Listed below are 11 crystals that contain vanadium together with their maximum atomic spin moments. The values come from r2SCAN calculations performed in GPAW. The geometries were taken from an earlier relaxation performed with PBEsol. The mean atomic mass given in the table is derived from the composition alone.

| crystal | structure | max. spin moment of an atom (μB) | mean atomic mass (u) |
|---|---|---|---|
| VPt3 | Cu3Au type | 1.61 | 159.0 |
| VGaCo2 | Heusler | 1.08 | 59.6 |
| HfVO4 | P-4m2 | 1.07 | 48.9 |
| LiVTe2 | R-3m | 2.11 | 78.3 |
| KVAg2F6 | Fm-3m | 1.56 | 42.0 |
| VPbH8 | Amm2 | 2.49 | 26.6 |
| V2CuS4 | spinel | 1.53 | 42.0 |
| V2O3 | R-3c | 1.21 | 30.0 |
| CsVMo2O8 | P-3m1 | 1.59 | 42.0 |
| VGaCo2 | Pm-3m | 1.05 | 59.6 |
| VO2 | fluorite | 1.14 | 27.6 |

The maximum atomic spin moments range from 1.05 μB for VGaCo2 (Pm-3m) to 2.49 μB for VPbH8. The mean atomic masses and maximum atomic spin moments listed here do not follow each other in any evident way.